This table holds the calculated static permittivity and density of 7 crystals that contain aluminium. The calculations were done in Quantum ESPRESSO 7.5 at the PBEsol level.

| crystal | structure | static relative permittivity | density (g/cm³) |
|---|---|---|---|
| AlAgO2 | R-3m | 10.8 | 6.30 |
| ScAlO3 | R3c | 15.5 | 4.11 |
| AlGaF6 | R-3 | 5.6 | 3.82 |
| RbAlF4 | P4/mbm | 7.2 | 3.77 |
| Al2O3 | R3m | 12.9 | 3.74 |
| AlB2N3 | Cmc2_1 | 9.1 | 3.49 |
| CaAl2S4 | I-4 | 10.1 | 2.40 |

Of all crystals here, AlGaF6 comes out with the lowest static permittivity, 5.6. At the other end is ScAlO3, with 15.5. In this table, the density and the static permittivity show no clear relation. The density is almost equal for RbAlF4 (3.77 g/cm³) and Al2O3 (3.74 g/cm³). Their static permittivity differs clearly, with 7.2 against 12.9.